Calculated formation energy, density and mean nearest-neighbour distance of crystals that contain tantalum

The following table contains calculated values of the formation energy, density and mean nearest-neighbour distance for 11 crystals that contain tantalum. The calculations were carried out in VASP with r2SCAN+D3(BJ).

```
crystal,structure,formation energy (eV/atom),density (g/cm³),mean nearest-neighbour distance (Å)
TaNbW2Se8,P-6m2,-0.7695,8.3,2.56
TaSe2,CdI2 type,-0.9045,8.5,2.59
TaInSe4,P-6m2,-0.5161,7.1,2.67
TaNb3S8,Imm2,-1.2734,5.2,2.46
TaNb3S8,R3m,-1.2739,5.1,2.45
TaS2,R-3m,-1.2411,6.9,2.46
TaV2ReS8,P2/m,-0.9377,5.6,2.37
TaNb2VO10,Pm,-2.8063,5.8,1.82
TaNb2MoSe8,Pmm2,-0.9007,6.9,2.57
YTaS6,Pm,-1.2444,4.6,2.32
TaW3Te5Se3,Pm,-0.3344,9.2,2.64
```

TaW3Te5Se3 is found to have the highest density in the table (9.2 g/cm³), while YTaS6 has the lowest (4.6 g/cm³). For most entries, a higher density is accompanied by a higher formation energy. TaNb2VO10 and YTaS6 run against this tendency. Although TaNb2VO10 has the higher density (5.8 g/cm³, compared with 4.6 g/cm³ for YTaS6), its formation energy of -2.8063 eV/atom is lower than the -1.2444 eV/atom of YTaS6. A mean density of 8.0 g/cm³ is found for the 5 crystals that contain selenium, compared with 5.5 g/cm³ for the rest.